For 9 point defects in crystals that contain silver, the outward shift of the neighbours and maximum shift of a host atom were calculated with EAM using LAMMPS. The results are given in the table below.

| crystal | crystal structure | defect | mean outward shift of neighbours (Å) | max. shift of a host atom (Å) |
|---|---|---|---|---|
| AlAg3 | Cu3Au type | Ag vacancy, cell of 31 atoms | −0.047 | 0.05 |
| Ag3Au5 | I4/mmm | Au vacancy (next to 4 Ag and 8 Au), cell of 31 atoms | −0.030 | 0.10 |
| Ag3Au | P-6m2 | Au-on-Ag antisite (next to 12 Ag), cell of 36 atoms | −0.013 | 0.01 |
| AgAu3 | Cu3Au type | Au-on-Ag antisite, cell of 32 atoms | −0.010 | 0.01 |
| Al3Ag | Cmmm | Al-on-Ag antisite, cell of 32 atoms | −0.005 | 0.01 |
| Ag5Au3 | P-6m2 | Ag vacancy (site 1 of 3), cell of 23 atoms | −0.037 | 0.04 |
| ZrAg | R-3m | Ag-on-Zr antisite, cell of 32 atoms | −0.025 | 0.03 |
| AgW3 | P2/m | Ag-on-W antisite (site 2 of 2), cell of 24 atoms | 0.016 | 0.06 |
| CoAg | R-3m | Co vacancy, cell of 31 atoms | 0.018 | 0.12 |

The largest outward shift of the neighbours in the set belonged to the Co vacancy in CoAg, at 0.018 Å, while the Ag vacancy in AlAg3 had the smallest outward shift of the neighbours, at −0.047 Å. A comparison of the outward shift of the neighbours with the maximum shift of a host atom revealed no systematic connection for these crystals.